The following table holds calculated elastic constant C11, electronic permittivity, effective hole mass and Poisson's ratio for 6 crystals of space group I-42m. The calculations used PBEsol and were run in Quantum ESPRESSO. The calculations say nothing about whether each of these crystals can be made. Some of them have so far existed only on paper.

```
crystal	C11 (GPa)	electronic relative permittivity	hole mass (mₑ)	Poisson's ratio
CaLi2GeO4	217.2	3.377	2.30	0.2740
MgCu2SiS4	114.3	6.955	0.61	0.3423
Al2GaBN4	355.5	5.238	0.60	0.2376
Mg2GaAgSe4	67.7	6.541	0.41	0.3619
Al4AsP3	122.7	8.645	0.31	0.2722
MgZn3Se4	80.2	6.636	0.28	0.3278
```

The Poisson's ratio and the elastic constant C11 mostly move in opposite directions: crystals with a higher Poisson's ratio usually show a lower elastic constant C11. The tendency does not hold for CaLi2GeO4 and Al4AsP3. Although CaLi2GeO4 has a higher Poisson's ratio (0.2740, compared with 0.2722), its elastic constant C11 is higher: 217.2 GPa against 122.7 GPa. The 3 crystals that contain magnesium have a mean elastic constant C11 of 87.4 GPa, the others one of 231.8 GPa.